Calculated formation energy, volume per atom and degree of spin polarisation near the Fermi level of crystals of space group P-6m2

This table holds calculated values for 15 crystals of space group P-6m2. It gives their formation energy, volume per atom and degree of spin polarisation near the Fermi level. PBEsol in GPAW was used.

| crystal | formation energy (eV/atom) | volume per atom (Å³) | degree of spin polarisation (%) |
|---|---|---|---|
| Mn2AlAs3 | -0.0801 | 16.5 | 26 |
| Mn2FeCoGe2 | -0.1700 | 11.8 | 1 |
| ZrCrN2 | -0.9215 | 9.9 | 26 |
| Ti2Se2O | -1.6744 | 16.7 | 19 |
| FeCo2Ni | 0.0433 | 10.6 | 54 |
| Mn2SbAs | -0.0636 | 16.9 | 24 |
| InCo4Bi | 0.3767 | 14.0 | 62 |
| Mn2CoCuGe2 | -0.0905 | 12.2 | 11 |
| VPt4Ge | -0.3003 | 14.8 | 30 |
| HfTiN2 | -1.7899 | 10.4 | 14 |
| InCo3NiCu3 | 0.1560 | 12.0 | 63 |
| Fe2AsBr | 0.0911 | 16.6 | 45 |
| Co4NiGe | 0.0084 | 11.0 | 60 |
| Co3Ag | 0.2573 | 12.1 | 66 |
| CoIrRu2 | 0.0660 | 12.9 | 2 |

Crystals with a higher formation energy mostly have a higher degree of spin polarisation near the Fermi level. Compare CoIrRu2 and VPt4Ge. CoIrRu2 has a higher formation energy, 0.0660 eV/atom against -0.3003 eV/atom. Yet its degree of spin polarisation near the Fermi level is lower, 2 % against 30 %. The largest value of the degree of spin polarisation near the Fermi level is 66 %, for Co3Ag. The smallest is 1 %, for Mn2FeCoGe2.